Films that contain titanium and their calculated density of states near the Fermi level and surface energy

Each of the 10 films that contain titanium in the table was calculated with PBEsol using VASP, and the columns give their density of states near the Fermi level and surface energy.

```
crystal         crystal structure    film  DOS within 0.2 eV of the Fermi level (states/eV per atom)  surface energy (J/m²)
TiAlCo2(110)               P4/mmm   8.3 Å                                                      0.459                    2.0
TiAl2(010)                   Cmmm  18.1 Å                                                      0.460                    1.7
TiAl4Mo(001)                 C2/m  18.1 Å                                                      0.499                    1.9
TiNiSiGe(100)              Pmn2_1   3.8 Å                                                      0.625                    1.5
TiNbAlC(10-10)              P-3m1   8.0 Å                                                      0.655                    2.9
TiAl2Cu(100)               Pmn2_1   8.2 Å                                                      0.739                    1.8
TiRu2W(110)                P4/mmm   8.4 Å                                                      0.901                    2.7
ZrTiSn2(100)               Pmn2_1   4.2 Å                                                      0.907                    1.3
TiCo(110)               CsCl type  12.5 Å                                                      0.951                    2.0
TiMo2(010)                 P2_1/m  11.0 Å                                                      1.016                    2.7
```

The highest density of states near the Fermi level in the table belongs to TiMo2(010) (1.016 states/eV per atom), the lowest to TiAlCo2(110) (0.459 states/eV per atom). Knowing the surface energy of a crystal in this table tells us little about its density of states near the Fermi level. If we separate the 5 crystals that contain aluminium from the others, their mean density of states near the Fermi level is 0.562 states/eV per atom against 0.880 states/eV per atom.